### Crystals of space group I4/mmm: calculated maximum zone-centre phonon frequency without LO shift, Debye temperature and Poisson's ratio

Using MACE with MACE-MPA-0, we calculated the maximum zone-centre phonon frequency without LO shift, Debye temperature and Poisson's ratio of 11 crystals of space group I4/mmm, and the results are collected in the table.

| crystal | max. phonon at Γ, no LO shift (cm⁻¹) | elastic Debye temperature (K) | Poisson's ratio |
|---|---|---|---|
| Rb5Sr2As3 | 125.40 | 163 | 0.2587 |
| BaPd2P2 | 289.47 | 273 | 0.3440 |
| La2YO2 | 382.47 | 218 | 0.2608 |
| Co4Rh | 226.36 | 481 | 0.2889 |
| Ta2MoSi6 | 378.34 | 565 | 0.2260 |
| Cu2Ir | 206.97 | 280 | 0.3628 |
| VAl3 | 329.84 | 622 | 0.2293 |
| NbAl5Ni2 | 371.08 | 583 | 0.2428 |
| Ce2CoO4 | 629.02 | 362 | 0.3447 |
| Ni3Ru4 | 225.88 | 485 | 0.2806 |
| Co2Ir | 230.01 | 450 | 0.2716 |

In this set, knowing the maximum zone-centre phonon frequency without LO shift of a crystal says little about its Debye temperature.